**Properties of crystals that contain tellurium: band gap, mean nearest-neighbour distance and density**

Listed here are 10 crystals that contain tellurium together with their band gap, mean nearest-neighbour distance and density. All values were obtained from r2SCAN+SOC calculations carried out in the unnamed code.

| crystal | structure | band gap (eV) | mean nearest-neighbour distance (Å) | density (g/cm³) |
|---|---|---|---|---|
| CdTe | zinc blende | 0.9 | 2.840 | 5.653 |
| HgTe | zinc blende | 0.0 | 2.837 | 7.755 |
| Zn6Te5Se | C2/m | 0.0 | 2.742 | 6.728 |
| HgZnTe2 | P-4m2 | 0.2 | 2.705 | 6.829 |
| ZnTe | zinc blende | 1.5 | 2.648 | 5.605 |
| Sn4TeSeS6 | R3m | 0.4 | 2.623 | 4.749 |
| CdCu2SnTe4 | Aem2 | 0.0 | 2.623 | 5.917 |
| NiTeSe | P3m1 | 0.0 | 2.472 | 7.052 |
| ZnInPTe | R3m | 0.7 | 2.471 | 5.192 |
| WTeO6 | P4/mmm | 0.2 | 1.886 | 6.289 |

Along ZnTe 1.5 eV, CdTe 0.9 eV, HgTe 0.0 eV, where a single element is exchanged for the one below it in the periodic table, every step brings a decrease in band gap. A higher density tends to go with a smaller band gap, although the relation is not strict. The tendency does not hold for HgZnTe2 and CdCu2SnTe4: HgZnTe2 has the higher density of the two, 6.829 g/cm³ against 5.917 g/cm³, but its band gap, 0.2 eV, is larger than that of CdCu2SnTe4, 0.0 eV.